Results for films with (110) faces (surface energy and mean nearest-neighbour distance)

I calculated the surface energy and mean nearest-neighbour distance of 10 films with (110) faces with WC, using SIESTA 5.4.2, and the values are collected in the table below.

| crystal | crystal structure | film | surface energy (J/m²) | mean nearest-neighbour distance (Å) |
|---|---|---|---|---|
| LiZnP(110) | half-Heusler | 14.2 Å | 0.8 | 2.444 |
| FeN(110) | zinc blende | 10.5 Å | 1.8 | 1.784 |
| GaAs(110) | zinc blende | 8.0 Å | 0.7 | 2.457 |
| K2IBr(110) | P4/mmm | 11.9 Å | 0.2 | 3.421 |
| BaSrO2(110) | P4/mmm | 8.2 Å | 0.5 | 2.569 |
| SrLi4N2(110) | I4_1/amd | 5.4 Å | 1.3 | 2.000 |
| ScInN2(110) | P4/mmm | 9.1 Å | 1.1 | 2.222 |
| GaBi(110) | zinc blende | 11.4 Å | 0.4 | 2.751 |
| ZnF2(110) | rutile | 10.0 Å | 0.6 | 1.992 |
| LuS(110) | rock salt | 5.6 Å | 1.3 | 2.609 |

- The mean nearest-neighbour distance ranges from 1.784 Å for FeN(110) up to 3.421 Å for K2IBr(110).
- I see a general trend: a larger mean nearest-neighbour distance usually comes with a lower surface energy.
- An exception I noticed is LuS(110): its mean nearest-neighbour distance of 2.609 Å is above the 1.992 Å of ZnF2(110), but its surface energy, 1.3 J/m², is higher than the 0.6 J/m² I get for ZnF2(110).
- SrLi4N2(110) and ZnF2(110) have nearly the same mean nearest-neighbour distance (2.000 Å and 1.992 Å), but their surface energies differ clearly: 1.3 J/m² and 0.6 J/m².